# Crystals that contain chromium: net spin moment per atom and density of states near the Fermi level

The table lists the net spin moment per atom and density of states near the Fermi level of 8 crystals that contain chromium, calculated with revPBE in GPAW. The crystal structures were relaxed beforehand with PBEsol. Mean atomic masses follow from the formulas, not from the calculations.

```
crystal          net moment per atom (μB)  mean atomic mass (u)  DOS within 0.2 eV of the Fermi level (states/eV per atom)
CrCdTe2 (R3m)                         1.0                   105                                                        0.5
CrCdSe2 (R3m)                         1.0                    81                                                        0.5
Ta2CrC3 (Immm)                        0.4                    75                                                        0.3
NbCr2AlSe6 (R3)                       0.4                    70                                                        0.3
MgCrPBr (Pmm2)                        1.0                    47                                                        0.4
CrN (rock salt)                       1.1                    33                                                        1.2
TiCrCN (R3m)                          0.5                    31                                                        0.7
MnCrO4 (Cmmm)                         0.2                    28                                                        0.3
```

The density of states near the Fermi level mostly follows the net spin moment per atom, being higher in crystals whose net spin moment per atom is larger. Against this, MgCrPBr has a larger net spin moment per atom than TiCrCN (1.0 μB against 0.5 μB) but a lower density of states near the Fermi level (0.4 states/eV per atom against 0.7 states/eV per atom).